A table of surface energy and ionisation energy for films that contain aluminium

For 8 films that contain aluminium, the table gives the surface energy and ionisation energy. These are calculated values, obtained with PBEsol in GPAW 26.7.0.

```
crystal             crystal structure    film  surface energy (J/m²)  ionisation energy (eV)
AlInB2Sb4(010)                     Cm  10.1 Å                  0.380                   4.550
Al2BiAs(11-20)                   P3m1   6.4 Å                  0.494                   4.736
CaAlCuSb2(11-20)                 P3m1   6.6 Å                  0.577                   4.023
AlGa3In2As6(10-10)               P31m   6.1 Å                  0.593                   5.207
Al6SbAs5(10-10)                  P31m  18.3 Å                  0.714                   5.156
AlIn2P3(010)                     Imm2  12.2 Å                  0.717                   5.300
Al5As3P2(010)                      Cm   4.0 Å                  0.719                   5.801
InAlN2(110)                     I-42d   5.0 Å                  1.967                   5.095
```

On the whole, a higher ionisation energy goes with a higher surface energy, but not in every case. The trend does not hold for AlGa3In2As6(10-10) and InAlN2(110). With 5.207 eV against 5.095 eV, AlGa3In2As6(10-10) has the higher ionisation energy, and still its surface energy, at 0.593 J/m², is lower than that of InAlN2(110), at 1.967 J/m².

A similar ionisation energy does not mean a similar surface energy. For Al6SbAs5(10-10) and InAlN2(110) the ionisation energy is 5.156 eV and 5.095 eV, but the surface energy is 0.714 J/m² and 1.967 J/m². Averaged over the 3 crystals that contain antimony, the ionisation energy is 4.576 eV. For the rest of the table it is 5.228 eV. Of all the crystals listed, Al5As3P2(010) has the highest ionisation energy (5.801 eV) and CaAlCuSb2(11-20) the lowest (4.023 eV).